Crystals of two elements: Debye temperature and shear modulus

Calculations with PBEsol, run in SIESTA 5.4.2, provide the Debye temperature and shear modulus of the 6 crystals of two elements listed below. The column for mean atomic mass follows from the formula of each crystal and does not depend on the calculations.

```
crystal,elastic Debye temperature (K),shear modulus (GPa),mean atomic mass (u)
Li3As (P6_3/mmc),467.68,32.21,23.94
Na3P (P6_3/mmc),352.99,16.62,24.99
Na3As (P6_3/mmc),285.35,15.30,35.97
Na3Sb (P6_3/mmc),240.95,13.74,47.68
PdS (P4_2/mmc),193.10,14.11,69.24
Na3Bi (P6_3/mmc),186.57,11.76,69.49
```

Of all the entries, Li3As shows the highest shear modulus (32.21 GPa) and Na3Bi the lowest (11.76 GPa). A higher shear modulus is usually accompanied by a lower mean atomic mass in this table. Not every pair follows the trend. PdS, whose shear modulus is higher than that of Na3Sb (14.11 GPa versus 13.74 GPa), has a mean atomic mass of 69.24 u, which is higher than the 47.68 u found for Na3Sb.